Here are 11 point defects in crystals that contain aluminium together with their outward shift of the neighbours and gap between filled and empty levels. These values are calculated, not measured: the method is PBEsol, and the program is VASP.

```
crystal      crystal structure                                                                  defect  mean outward shift of neighbours (Å)  gap between filled and empty levels (eV)
InAlN2                    P3m1  Al vacancy, +1.6% biaxial strain in the (0001) plane, cell of 35 atoms                                   0.4                                      0.00
Al6Sb3As2P                P3m1                       Al-on-Sb antisite (site 1 of 3), cell of 48 atoms                                  −0.1                                      0.00
AlGa2InP4                   Cm                              Ga vacancy (site 1 of 2), cell of 31 atoms                                  −0.2                                      0.00
Al5InN6                   P3m1                               N vacancy (site 1 of 6), cell of 47 atoms                                   0.0                                      0.00
AlGaIn2Sb4               P-4m2                                            Al vacancy, cell of 31 atoms                                  −0.4                                      0.00
Al2O3                     C2/m                              Al vacancy (4-fold site), cell of 29 atoms                                   0.1                                      0.12
Y2Sc2AlN5                 R-3m                                      Sc-on-Y antisite, cell of 30 atoms                                  −0.1                                      0.14
ScAlN2                    P3m1                                            Al vacancy, cell of 35 atoms                                   0.3                                      0.20
Al2Ga4As3P3               P3m1                        P-on-As antisite (site 3 of 3), cell of 36 atoms                                  −0.1                                      0.84
AlF3                 ReO3 type                                             F vacancy, cell of 31 atoms                                   0.0                                      1.21
Al5GaAs6                  Pmm2                       Ga-on-Al antisite (site 3 of 3), cell of 24 atoms                                   0.0                                      1.30
```

Of all the crystals listed, the Al vacancy in InAlN2 has the largest outward shift of the neighbours, 0.4 Å, while the Al vacancy in AlGaIn2Sb4 has the smallest, −0.4 Å. Plotting gap between filled and empty levels against outward shift of the neighbours for this table would show a scatter without a clear trend. The 4 crystals that contain gallium have a mean outward shift of the neighbours of −0.2 Å. For the others, the mean is 0.1 Å.